The table collects calculated density of states near the Fermi level and mean nearest-neighbour distance for 9 crystals that contain copper. The method was PBEsol, and the unnamed program.

| crystal | structure | DOS within 0.2 eV of the Fermi level (states/eV per atom) | mean nearest-neighbour distance (Å) |
|---|---|---|---|
| CuAg5Sn2 | Pm | 0.26 | 2.849 |
| NiCu2SnSe4 | I-4 | 0.71 | 2.353 |
| NiCu5 | C2/m | 0.45 | 2.491 |
| MnCuPd2 | Heusler | 0.27 | 2.604 |
| ZrCu2 | Cmcm | 0.98 | 2.580 |
| NbAlCoCu | P4mm | 0.62 | 2.499 |
| InCuAuPd | P3m1 | 0.33 | 2.612 |
| SrCuAgGe2 | I-4m2 | 0.31 | 2.685 |
| AlCuAg | half-Heusler | 0.38 | 2.525 |

On the whole, the mean nearest-neighbour distance is smaller where the density of states near the Fermi level is higher, though the tendency is not without exceptions. An exception is ZrCu2: its density of states near the Fermi level is higher than that of NiCu5 (0.98 states/eV per atom against 0.45 states/eV per atom), yet its mean nearest-neighbour distance is larger (2.580 Å against 2.491 Å). No crystal in the table exceeds CuAg5Sn2 in mean nearest-neighbour distance, which reaches 2.849 Å there, and none falls below NiCu2SnSe4, at 2.353 Å.